I computed the distance to the site's neighbours and maximum gap near the Fermi level of 6 point defects in crystals that contain phosphorus at the GAM level with VASP 6.6.1, and the table below summarizes the values.

```
crystal     crystal structure                      defect  mean distance to neighbours (Å)  max. gap near the Fermi level (eV)
BP                   wurtzite  Cl-doped, cell of 72 atoms                           2.2605                                0.39
Al4In4AsP7                 P2   S-doped, cell of 32 atoms                           2.5762                                1.59
ZnCdSi2P4                 I-4  Au-doped, cell of 40 atoms                           2.4555                                1.44
ZnSnP2                  I-42d  Mo-doped, cell of 40 atoms                           2.3767                                0.64
ZnP2                   Pna2_1  As-doped, cell of 24 atoms                           2.3958                                1.67
CdSnP2                  I-42d  Ga-doped, cell of 40 atoms                           2.4110                                0.82
```

The distance to the site's neighbours ranges from 2.2605 Å for Cl-doped BP to 2.5762 Å for S-doped Al4In4AsP7. The maximum gap near the Fermi level and the distance to the site's neighbours mostly rise together in this table: a larger maximum gap near the Fermi level usually goes with a larger distance to the site's neighbours. For As-doped ZnP2 and Au-doped ZnCdSi2P4, the trend is reversed: As-doped ZnP2 has the larger maximum gap near the Fermi level of the two (1.67 eV and 1.44 eV), but the distance to the site's neighbours of As-doped ZnP2 (2.3958 Å) is smaller than that of Au-doped ZnCdSi2P4 (2.4555 Å).